Consider 7 crystals that contain magnesium. For each of them, electronic permittivity, volume per atom, birefringence and static permittivity were calculated with PBEsol, using VASP 6.6.1, and the results are collected in the table.

| crystal | structure | electronic relative permittivity | volume per atom (Å³) | birefringence, extraordinary less ordinary index | static relative permittivity |
|---|---|---|---|---|---|
| Mg3Te2S | I-4m2 | 5.294 | 29.3 | 0.025 | 7.89 |
| Mg3PbSe4 | P-43m | 5.985 | 29.1 | 0.000 | 9.14 |
| MgCd3F8 | Pm-3m | 2.686 | 12.3 | 0.000 | 9.39 |
| MgF2 | rutile | 1.999 | 10.9 | 0.011 | 5.28 |
| Mg6TeSeO12 | R-3 | 3.409 | 10.7 | -0.011 | 9.36 |
| Mg6ZnO7 | R-3m | 3.395 | 9.4 | -0.013 | 11.59 |
| CaMgFeH6 | F-43m | 5.431 | 8.1 | 0.000 | 15.34 |

Of all entries, Mg3Te2S shows the largest volume per atom (29.3 Å³), while CaMgFeH6 shows the smallest (8.1 Å³). Volume per atom and static permittivity tend to move in opposite directions here, a larger volume per atom mostly coming with a lower static permittivity. Against the tendency, Mg3PbSe4 combines a larger volume per atom than MgF2 (29.1 Å³ against 10.9 Å³) with a static permittivity that is higher (9.14 against 5.28). For MgF2 the volume per atom is 10.9 Å³, for Mg6TeSeO12 it is 10.7 Å³, nearly equal. Their static permittivity, however, is 5.28 and 9.36 respectively.